Below are 6 crystals that contain tantalum. We calculated their band gap and net spin moment per atom with LAK, using VASP. We did not relax the structures with the same method. The relaxation was done before, with PBEsol. No calculation is needed for the mean atomic mass. The formula gives it.

```json
[
  {"crystal": "TaFeS2O2", "structure": "P2/m", "mean atomic mass (u)": 55, "band gap (eV)": 0.0, "net moment per atom (μB)": 0.000},
  {"crystal": "TaRuO4", "structure": "Cmmm", "mean atomic mass (u)": 58, "band gap (eV)": 0.0, "net moment per atom (μB)": 0.166},
  {"crystal": "TaVO4", "structure": "I4_1md", "mean atomic mass (u)": 49, "band gap (eV)": 0.6, "net moment per atom (μB)": 0.333},
  {"crystal": "TaVO4", "structure": "P-42_1m", "mean atomic mass (u)": 49, "band gap (eV)": 0.4, "net moment per atom (μB)": 0.333},
  {"crystal": "TaVO4", "structure": "P2_1/c", "mean atomic mass (u)": 49, "band gap (eV)": 0.3, "net moment per atom (μB)": 0.333},
  {"crystal": "TaFePb2O6", "structure": "P4/mmm", "mean atomic mass (u)": 75, "band gap (eV)": 0.0, "net moment per atom (μB)": 0.496}
]
```

Compare the band gap and mean atomic mass columns. Mostly, where the band gap is larger, the mean atomic mass is lower.